# Calculated outward shift of the neighbours and defect formation energy of point defects in crystals that contain arsenic

Below are the outward shift of the neighbours and defect formation energy of 10 point defects in crystals that contain arsenic. All values come from calculations with PET-OMat-S+D3(BJ) in UPET.

```
crystal      crystal structure                                             defect  mean outward shift of neighbours (Å)  defect formation energy (eV)
Al2In3SbAs4                R3m         In vacancy (site 2 of 3), cell of 29 atoms                                −0.421                         2.369
Ga3InAs4                  Amm2         Ga vacancy (site 2 of 2), cell of 31 atoms                                −0.254                         2.948
BAs                zinc blende                 B-on-As antisite, cell of 54 atoms                                −0.246                         2.018
AlGa5As6                  P3m1         As vacancy (site 3 of 6), cell of 47 atoms                                −0.228                         2.941
GaAlAs2                     Cm         As vacancy (site 6 of 6), cell of 35 atoms                                −0.211                         3.150
Al4In3As7                  R3m         As vacancy (site 4 of 7), cell of 41 atoms                                −0.206                         3.250
Al4AsP3                     Cm                       As vacancy, cell of 31 atoms                                −0.198                         3.576
Al4Ga2As3P3                 Pm  Ga-on-Al antisite (site 1 of 4), cell of 24 atoms                                 0.007                         0.309
Al6As5P                     Cm  Al-on-As antisite (site 2 of 3), cell of 36 atoms                                 0.106                         3.736
Mg2ZnAsP                  P3m1                As-on-Zn antisite, cell of 30 atoms                                 0.146                         1.758
```

Of all entries, the Al-on-As antisite in Al6As5P shows the highest defect formation energy and the Ga-on-Al antisite in Al4Ga2As3P3 the lowest, with 3.736 eV and 0.309 eV respectively. Across this set, the defect formation energy does not follow the outward shift of the neighbours in any clear way. The defects are neutral, and their energies are for atoms exchanged with the pure elements.